Films that contain phosphorus: electron affinity, band gap and ionisation energy

For 14 films that contain phosphorus, the electron affinity, band gap and ionisation energy given below were obtained from PBE calculations carried out in CP2K 2026.2.

```
crystal            crystal structure                    film  electron affinity (eV)  band gap (eV)  ionisation energy (eV)
AlGa2P2N(010)                     Cm                   5.5 Å                    4.61           0.79                   5.399
Al2InP3(010)                    Imm2                  12.0 Å                    4.55           1.14                   5.690
AlGa2P3(010)                       –  12 Å, P at the surface                    4.41           1.23                   5.634
Al4Bi2SbP(11-20)                P3m1                   6.5 Å                    4.37           0.33                   4.699
GaIn5P6(10-10)                  P31m                   6.2 Å                    4.29           1.25                   5.548
GaP(110)                 zinc blende                   7.8 Å                    4.12           1.32                   5.439
In5As4P(11-20)                   R3m                   8.7 Å                    4.10           0.86                   4.959
AlGaInP3(010)                   Imm2                   8.0 Å                    4.09           1.31                   5.392
Al3Sb2P(100)                   I-4m2                   4.2 Å                    3.96           1.19                   5.147
Ga5SbAs2P2(11-20)                R3m                   8.1 Å                    3.95           1.01                   4.960
In5AsP4(100)                    Imm2                   4.2 Å                    3.66           1.81                   5.465
Hf2P2S(10-11)                  P-3m1                   6.2 Å                    3.30           0.51                   3.806
ScPO4(100)                       I-4                   5.7 Å                    3.21           4.68                   7.891
SrCuP(11-20)                P6_3/mmc                   4.1 Å                    2.46           0.92                   3.384
```

- Ionisation energy and band gap are positively correlated in this set: crystals whose ionisation energy is higher mostly have a larger band gap.
- Compared with GaP(110), Al2InP3(010) combines a higher ionisation energy (5.690 eV versus 5.439 eV) with a smaller band gap (1.14 eV versus 1.32 eV), contrary to the tendency stated above.
- A further deviation concerns AlGa2P2N(010). Its ionisation energy is higher than that of Ga5SbAs2P2(11-20) (5.399 eV against 4.960 eV), but its band gap is nevertheless smaller, at 0.79 eV compared with 1.01 eV for Ga5SbAs2P2(11-20).
- Among these crystals, ScPO4(100) has the highest ionisation energy (7.891 eV) and SrCuP(11-20) the lowest ionisation energy (3.384 eV).